Calculated elastic constant C11 and transverse speed of sound of crystals that contain tin

We calculated the elastic constant C11 and transverse speed of sound of 11 crystals that contain tin. The method was MACE-MPA-0. The calculations ran in MACE.

<table>
<tr><th>crystal</th><th>structure</th><th>C11 (GPa)</th><th>transverse speed of sound (km/s)</th></tr>
<tr><td>SnO2</td><td>I4_1/amd</td><td>234</td><td>2.68</td></tr>
<tr><td>ZrHfSiSnO8</td><td>I-4m2</td><td>312</td><td>3.15</td></tr>
<tr><td>Sr2TiSnO6</td><td>P4/mmm</td><td>281</td><td>4.11</td></tr>
<tr><td>ZnCdGeSnO6</td><td>R3</td><td>258</td><td>2.67</td></tr>
<tr><td>GeSnPbC</td><td>P3m1</td><td>96</td><td>1.32</td></tr>
<tr><td>La4Sn3</td><td>I-43d</td><td>82</td><td>1.91</td></tr>
<tr><td>KBaNbSnO6</td><td>F-43m</td><td>268</td><td>3.93</td></tr>
<tr><td>Si3GeSn</td><td>R3m</td><td>117</td><td>2.95</td></tr>
<tr><td>Ba2NbSnO6</td><td>I4/m</td><td>179</td><td>3.30</td></tr>
<tr><td>Pt3SnTe8</td><td>P-3m1</td><td>122</td><td>1.68</td></tr>
<tr><td>SnO2</td><td>Fd-3m</td><td>110</td><td>2.92</td></tr>
</table>

The transverse speed of sound ranges from 1.32 km/s for GeSnPbC to 4.11 km/s for Sr2TiSnO6. The transverse speed of sound and the elastic constant C11 tend to rise together. There may be exceptions. Not every pair follows the trend. For Si3GeSn, the transverse speed of sound is 2.95 km/s and the elastic constant C11 is 117 GPa. For ZnCdGeSnO6, they are 2.67 km/s and 258 GPa. So Si3GeSn has the higher transverse speed of sound but the lower elastic constant C11. 7 crystals in the table contain oxygen. Their mean transverse speed of sound is 3.25 km/s. The mean for the others is 1.97 km/s.